What follows are calculated maximum zone-centre phonon frequency without LO shift, isotopically pure lattice thermal conductivity at 300 K and mean nearest-neighbour distance for 6 crystals that contain oxygen. I did the calculations in UPET at the PET-OMat-S level. Keep in mind that the mean atomic mass is not a computed result. It is fixed by the composition.

| crystal | structure | max. phonon at Γ, no LO shift (cm⁻¹) | mean atomic mass (u) | lattice thermal conductivity at 300 K, single isotopes (W/(m K)) | mean nearest-neighbour distance (Å) |
|---|---|---|---|---|---|
| Al2CO | I-42d | 785.7 | 20.5 | 31 | 1.937 |
| GeSnO4 | Cmmm | 738.5 | 42.6 | 25 | 1.953 |
| LaScO3 | P-6m2 | 643.0 | 46.4 | 8 | 2.232 |
| ZnIn2O4 | spinel | 554.3 | 51.3 | 14 | 2.100 |
| KLaO2 | R-3m | 404.3 | 52.5 | 4 | 2.576 |
| SrBi2O6 | P-31m | 546.0 | 66.8 | 5 | 2.202 |

As far as I can see, mean atomic mass tends to drop as maximum zone-centre phonon frequency without LO shift rises in this set. One case that goes against this is SrBi2O6 and KLaO2: SrBi2O6 has the higher maximum zone-centre phonon frequency without LO shift of the two (546.0 cm⁻¹ against 404.3 cm⁻¹), yet its mean atomic mass of 66.8 u is higher than the 52.5 u of KLaO2.